Computed defect formation energy and outward shift of the neighbours of point defects in crystals that contain zinc

Each row holds one of 14 point defects in crystals that contain zinc. The columns give defect formation energy and outward shift of the neighbours. The values come from calculations with PET-OMAD-S in UPET.

```
crystal	crystal structure	defect	defect formation energy (eV)	mean outward shift of neighbours (Å)
Mg3ZnN	Pm-3m	N-on-Zn antisite, cell of 40 atoms	-0.378	0.022
Zn3Cd3Se5S	P3m1	S-on-Se antisite (site 2 of 5), cell of 36 atoms	-0.260	-0.091
ZnCd3SeS3	P3m1	Se-on-S antisite (site 2 of 3), cell of 32 atoms	0.215	0.080
Zn3CdS4	P-43m	Cd-on-Zn antisite, cell of 32 atoms	0.437	0.159
Li6ZnAg	R-3m	Li-on-Ag antisite, cell of 32 atoms	0.596	0.082
ZnHgS2	P3m1	Hg-on-Zn antisite, cell of 36 atoms	1.173	0.170
HfZn2	cubic Laves	Hf vacancy, cell of 23 atoms	1.324	-0.008
Sr3Zn4Sb4	Immm	Sr vacancy (17-fold site), cell of 32 atoms	2.019	-0.068
MgZnTe2	P3m1	Te-on-Zn antisite, cell of 36 atoms	2.376	0.287
ZnAl4Pd	R-3m	Pd vacancy, cell of 23 atoms	3.032	-0.073
MgZnCdTe3	P3m1	Cd-on-Te antisite (next to 3 Mg and 1 Zn), cell of 24 atoms	3.459	0.128
CdZnS2	R3m	Cd vacancy (site 2 of 2), cell of 31 atoms	3.570	-0.203
Zn2SeS	P3m1	S-on-Zn antisite (site 5 of 6), cell of 36 atoms	3.638	0.109
Zn5Se2S3	R3m	S vacancy (site 2 of 3), cell of 29 atoms	3.743	-0.245
```

At 0.287 Å, the Te-on-Zn antisite in MgZnTe2 has the largest outward shift of the neighbours in the table. At the other end stands the S vacancy in Zn5Se2S3, with −0.245 Å. The defect formation energy does not follow the outward shift of the neighbours in any clear way here. In the table, 3 crystals contain magnesium. Their mean outward shift of the neighbours is 0.146 Å, against −0.008 Å for the rest.

The energies are for neutral defects. Exchange of atoms is with the pure elements.